**Calculated outward shift of the neighbours, defect formation energy and maximum shift of a host atom of point defects in crystals that contain antimony**

The table reports outward shift of the neighbours, defect formation energy and maximum shift of a host atom for 12 point defects in crystals that contain antimony. These values were not measured but calculated, with PET-OMAD-S in UPET.

| crystal | crystal structure | defect | mean outward shift of neighbours (Å) | defect formation energy (eV) | max. shift of a host atom (Å) |
|---|---|---|---|---|---|
| AlInSbN | R3m | Sb vacancy, cell of 27 atoms | -0.5 | 0.534 | 0.54 |
| AlGa3In3Sb7 | R3m | In-on-Ga antisite (site 2 of 3), cell of 42 atoms | 0.1 | 0.058 | 0.16 |
| ScInSb2Te6 | – | Te vacancy (site 3 of 6), sheet, cell of 19 atoms | 0.0 | 1.738 | 0.39 |
| Ga2SbAs | P-4m2 | Ga-on-Sb antisite, cell of 32 atoms | -0.2 | 1.175 | 0.19 |
| In4SbAsP2 | Pmm2 | As-on-P antisite, cell of 32 atoms | 0.1 | -0.042 | 0.08 |
| Al3In3Sb4P2 | P3m1 | P vacancy (site 2 of 2), cell of 35 atoms | -0.3 | 2.409 | 0.72 |
| Al2GaSb3 | P3m1 | Sb vacancy (next to 4 Al), cell of 23 atoms | -0.3 | 3.233 | 0.63 |
| Ca3Ag3SbAs2 | P-62m | Ca vacancy, cell of 26 atoms | 0.0 | 3.165 | 0.20 |
| Al5GaSb2As4 | Cm | As-on-Al antisite (site 3 of 5), cell of 24 atoms | 0.1 | 1.986 | 0.13 |
| AlGa3Sb4 | P-43m | Al vacancy, cell of 31 atoms | -0.4 | 1.981 | 0.44 |
| In3SbAsP | Pm | As-on-In antisite (site 1 of 6), cell of 24 atoms | 0.0 | 1.169 | 0.11 |
| Ga6SbAsP4 | C222 | P-on-Ga antisite (next to 4 P), cell of 48 atoms | -0.1 | 2.057 | 0.13 |

Values of the maximum shift of a host atom range from 0.08 Å for the As-on-P antisite in In4SbAsP2 to 0.72 Å for the P vacancy in Al3In3Sb4P2. Across the table, a larger outward shift of the neighbours mostly coincides with a smaller maximum shift of a host atom.

One deviation is seen for the In-on-Ga antisite in AlGa3In3Sb7 compared with the As-on-In antisite in In3SbAsP: the outward shift of the neighbours is larger for the In-on-Ga antisite in AlGa3In3Sb7 (0.1 Å) than for the As-on-In antisite in In3SbAsP (0.0 Å), whereas the maximum shift of a host atom of the In-on-Ga antisite in AlGa3In3Sb7 (0.16 Å) is larger than that of the As-on-In antisite in In3SbAsP (0.11 Å). For the remaining crystals the mean maximum shift of a host atom is 0.48 Å, whereas for the 6 crystals that contain arsenic it is 0.14 Å.

Only neutral defects are considered, with energies referred to the pure elements as the source and sink of atoms.